Calculated density and volume per atom of crystals of space group I4/mmm

The table gives density and volume per atom for 15 crystals of space group I4/mmm, calculated with MACE-MPA-0 in MACE. Unlike the other columns, mean atomic mass follows from the formula alone.

\begin{tabular}{lrrr}
\hline
crystal & density (g/cm³) & mean atomic mass (u) & volume per atom (Å³) \\
\hline
Zr4Bi4C & 6.9 & 134.76 & 32.5 \\
GaIn3 & 6.8 & 103.55 & 25.1 \\
MgIn2 & 5.7 & 84.65 & 24.7 \\
BaMo2As2 & 7.2 & 95.81 & 22.2 \\
HoFe2Sn2 & 8.7 & 102.81 & 19.7 \\
EuFe2As2 & 8.3 & 82.70 & 16.6 \\
CaNi2As2 & 6.1 & 61.46 & 16.6 \\
NaCuO & 3.6 & 34.18 & 15.8 \\
EuCo2Si2 & 6.9 & 65.20 & 15.6 \\
Ca3Cu2Cl2O4 & 3.9 & 34.75 & 15.0 \\
TmNi2Si2 & 7.7 & 68.50 & 14.8 \\
Hf4Co4Si7 & 9.2 & 76.42 & 13.8 \\
Sr2Zr2Ni3O8 & 5.5 & 44.12 & 13.3 \\
Cu & 8.7 & 63.55 & 12.1 \\
Cu3Si & 7.6 & 54.68 & 12.0 \\
\hline
\end{tabular}

On the whole, the volume per atom is larger where the mean atomic mass is higher. Not every pair follows the tendency. Cu has a higher mean atomic mass than NaCuO (63.55 u and 34.18 u), but its volume per atom is smaller (12.1 Å³ and 15.8 Å³). Taking the 4 crystals that contain copper, the volume per atom averages 13.7 Å³, against 19.5 Å³ for the remainder.